Calculated mean nearest-neighbour distance, density of states near the Fermi level, surface energy and work function for films that contain ruthenium

Recorded below are the mean nearest-neighbour distance, density of states near the Fermi level, surface energy and work function of 8 films that contain ruthenium. Every value was calculated with PBEsol using GPAW 26.7.0.

| crystal | crystal structure | film | mean nearest-neighbour distance (Å) | DOS within 0.2 eV of the Fermi level (states/eV per atom) | surface energy (J/m²) | work function (eV) |
|---|---|---|---|---|---|---|
| NiRuSiGe(001) | P2_1 | 4.6 Å | 2.342 | 0.70 | 2.2 | 4.5 |
| RuMo(11-20) | WC type | 5.5 Å | 2.570 | 1.17 | 3.0 | 4.4 |
| Ir2RuSi6(100) | I4/mmm | 7.9 Å | 2.398 | 0.43 | 1.5 | 4.9 |
| Zr3Ru2WSi3(010) | Amm2 | 17.7 Å | 2.557 | 0.53 | 2.7 | 4.0 |
| AgRu(11-20) | WC type | 8.1 Å | 2.532 | 1.03 | 1.6 | 4.5 |
| Ti2CuRu(110) | P4/mmm | 6.5 Å | 2.556 | 0.98 | 2.1 | 4.4 |
| PtRu(110) | P4/mmm | 9.5 Å | 2.637 | 1.40 | 2.8 | 5.4 |
| NbRuO4(100) | Cmmm | 9.7 Å | 1.936 | 0.81 | 1.2 | 4.8 |

No crystal in the table exceeds PtRu(110) in mean nearest-neighbour distance (2.637 Å), and none falls below NbRuO4(100) (1.936 Å). The mean nearest-neighbour distance and the surface energy broadly go together: crystals whose mean nearest-neighbour distance is larger mostly have a higher surface energy.

An exception is AgRu(11-20): its mean nearest-neighbour distance is larger than that of NiRuSiGe(001) (2.532 Å against 2.342 Å), yet its surface energy is lower (1.6 J/m² against 2.2 J/m²). Similar values of mean nearest-neighbour distance need not imply similar values of surface energy: RuMo(11-20) and Ti2CuRu(110) have 2.570 Å and 2.556 Å, but 3.0 J/m² and 2.1 J/m².